Ran 9 films that contain oxygen in MACE with MACE-MPA-0+D3(BJ). The table lists the resulting mean nearest-neighbour distance and surface energy.

| crystal | crystal structure | film | mean nearest-neighbour distance (Å) | surface energy (J/m²) |
|---|---|---|---|---|
| Mg3ZnO4(11-20) | R-3m | 6.0 Å | 2.02 | 2.34 |
| MgO(11-20) | wurtzite | 5.0 Å | 1.94 | 1.71 |
| HfSiO4(110) | I4_1/amd | 4.7 Å | 1.73 | 1.55 |
| In2O3(0001) | R-3c | 7.4 Å | 2.09 | 1.38 |
| ZrHfO4(010) | P2_1/m | 3.6 Å | 2.00 | 1.16 |
| MgGeO3(100) | C2/m | 16.0 Å | 1.88 | 1.12 |
| InCuO2(11-20) | R-3m | 10.1 Å | 1.92 | 1.11 |
| ZnCdO2(11-20) | R3m | 6.9 Å | 1.99 | 0.91 |
| NaAgO(110) | I4/mmm | 13.2 Å | 2.16 | 0.56 |

Sorting by surface energy says little about mean nearest-neighbour distance here. The mean nearest-neighbour distance of NaAgO(110) is the largest here, 2.16 Å. That of HfSiO4(110) is the smallest, 1.73 Å.